Calculated transverse speed of sound, volume per atom and Poisson's ratio of crystals that contain tellurium

The following transverse speed of sound, volume per atom and Poisson's ratio of 13 crystals that contain tellurium come from calculations I ran in LAMMPS with Stillinger-Weber.

```
crystal	transverse speed of sound (km/s)	volume per atom (Å³)	Poisson's ratio
ZnCdTe2 (R3m)	1.875	31.0	0.3156
CdHg2Te2S (Imm2)	1.597	30.6	0.3275
Zn2Hg2Te3S (Pmm2)	1.656	28.5	0.3493
Cd5HgTe5S (Cm)	1.847	32.3	0.2989
Zn3CdHgTe5 (Cm)	1.732	30.4	0.3280
Zn4Te3Se (Pm)	2.158	26.9	0.3231
HgCdTe2 (R3m)	1.565	33.8	0.3227
Zn5TeSe4 (R3m)	2.431	24.0	0.3148
Zn4TeSe3 (P3m1)	2.442	24.3	0.3155
Hg5Te4Se (Cm)	1.362	32.5	0.3461
ZnCdHg4Te3Se3 (Cm)	1.604	29.8	0.3305
HgTe (P6_422)	0.874	31.3	0.4396
Zn4TeSe2S (Pmm2)	2.625	23.6	0.3143
```

- As a rule, a larger volume per atom goes with a lower transverse speed of sound here, with some exceptions.
- The tendency does not hold for ZnCdTe2 and Zn2Hg2Te3S. Although ZnCdTe2 has the larger volume per atom, 31.0 Å³ compared with 28.5 Å³, its transverse speed of sound of 1.875 km/s is higher than the 1.656 km/s of Zn2Hg2Te3S.
- There is a further exception in my results. For Cd5HgTe5S I obtain a volume per atom of 32.3 Å³ and a transverse speed of sound of 1.847 km/s, whereas for CdHg2Te2S the values are 30.6 Å³ and 1.597 km/s. So Cd5HgTe5S has the larger volume per atom, yet its transverse speed of sound is higher than that of CdHg2Te2S.
- With volume per atom values of 31.0 Å³ and 31.3 Å³, ZnCdTe2 and HgTe are almost equal in this respect, yet their transverse speed of sound differs clearly: 1.875 km/s against 0.874 km/s.
- I find a mean volume per atom of 31.1 Å³ for the 8 crystals that contain mercury and of 26.0 Å³ for the remainder.
- Of all entries, HgCdTe2 shows the largest volume per atom (33.8 Å³) and Zn4TeSe2S the smallest (23.6 Å³).